The table below lists the density of states near the Fermi level, maximum atomic spin moment and maximum shift of a host atom of 8 point defects in crystals that contain oxygen, all calculated with PBE in the unnamed code.

```
crystal,crystal structure,defect,DOS within 0.4 eV of the Fermi level (states/eV per atom),max. spin moment of an atom (μB),max. shift of a host atom (Å)
Ba4FeNiO8,Pc,"O vacancy (site 4 of 8), cell of 27 atoms",0.2,2.518,0.74
MnRu3O8,C2/m,"H interstitial, cell of 25 atoms",0.6,2.275,0.27
IrMo3O8,R-3,"Mo vacancy, cell of 23 atoms",0.4,0.651,0.36
V2O3,R-3c,"O vacancy, cell of 39 atoms",0.9,1.125,0.08
GaInCuO4,R3m,"In vacancy, cell of 27 atoms",0.4,0.593,0.23
Ba2NbFeO6,Amm2,"Nb interstitial, cell of 31 atoms",0.3,3.213,2.96
V2AlO4,I4_1/amd,"V vacancy, cell of 27 atoms",0.5,1.590,0.16
NiAgO2,R-3m,"Ag vacancy, cell of 27 atoms",0.5,1.066,0.09
```

Crystals with a higher density of states near the Fermi level tend to have a smaller maximum shift of a host atom, although the trend is not strict. One exception is worth pointing out: the H interstitial in MnRu3O8 has a higher density of states near the Fermi level than the V vacancy in V2AlO4 (0.6 states/eV per atom against 0.5 states/eV per atom), but its maximum shift of a host atom is larger, 0.27 Å compared with 0.16 Å. Of all the crystals in the table, the O vacancy in V2O3 has the highest density of states near the Fermi level, at 0.9 states/eV per atom, and the O vacancy in Ba4FeNiO8 the lowest density of states near the Fermi level, at 0.2 states/eV per atom.